Calculated ionisation energy, electron affinity and band gap for films that contain sulfur

Each row below is one of 17 films that contain sulfur, with its ionisation energy, electron affinity and band gap as calculated by VASP using r2SCAN. The geometries going into these calculations come from a prior relaxation with PBEsol.

| crystal | crystal structure | film | ionisation energy (eV) | electron affinity (eV) | band gap (eV) |
|---|---|---|---|---|---|
| SnPb2S3(001) | Immm | 12.4 Å | 3.936 | 3.150 | 0.8 |
| Pb2SeS(110) | P4/mmm | 9.0 Å | 4.423 | 3.502 | 0.9 |
| Pb4SeS3(10-10) | R-3m | 3.6 Å | 4.582 | 3.631 | 1.0 |
| Pb4Te2SeS(010) | C2/m | 11.0 Å | 4.584 | 4.170 | 0.4 |
| Pb5SeS4(11-20) | R-3m | 8.4 Å | 4.782 | 3.266 | 1.5 |
| KHS(110) | P2_1/m | 9.5 Å | 4.814 | 0.943 | 3.9 |
| Pb5Se2S3(11-20) | R-3m | 4.2 Å | 4.989 | 3.018 | 2.0 |
| Mg2SeS(11-20) | R-3m | 9.4 Å | 5.070 | 3.408 | 1.7 |
| ScInS2(11-20) | – | 7 Å, S at the surface | 5.096 | 3.984 | 1.1 |
| Au2S3(010) | Fdd2 | 10.6 Å | 5.365 | 4.911 | 0.5 |
| Hg5Se4S(11-20) | R3m | 4.3 Å | 5.537 | 4.134 | 1.4 |
| MgS(001) | rock salt | 7.8 Å | 5.802 | 2.357 | 3.4 |
| Mg3TeSeS(11-20) | P3m1 | 10.6 Å | 5.824 | 3.071 | 2.8 |
| Mg3Te2S(11-20) | P3m1 | 10.9 Å | 5.954 | 3.118 | 2.8 |
| Cd5TeSe2S2(100) | Imm2 | 4.3 Å | 5.970 | 3.558 | 2.4 |
| Na4SnS4(001) | P-42_1c | 10.4 Å | 6.174 | 3.555 | 2.6 |
| HfSnS4(110) | Imma | 10.2 Å | 6.455 | 5.050 | 1.4 |

Looking at electron affinity and band gap side by side, most crystals with a larger electron affinity show a smaller band gap. An example that goes the other way: the electron affinity of Cd5TeSe2S2(100) (3.558 eV) is larger than that of SnPb2S3(001) (3.150 eV), and still Cd5TeSe2S2(100) has a larger band gap, 2.4 eV compared with 0.8 eV. Hg5Se4S(11-20) and Pb2SeS(110) also go against the tendency: Hg5Se4S(11-20) has the larger electron affinity of the two (4.134 eV against 3.502 eV), yet its band gap is larger (1.4 eV against 0.9 eV). The band gap spans from 0.4 eV for Pb4Te2SeS(010) up to 3.9 eV for KHS(110). If you split the table, the 4 crystals that contain magnesium come to a mean band gap of 2.7 eV, compared with 1.5 eV for the rest.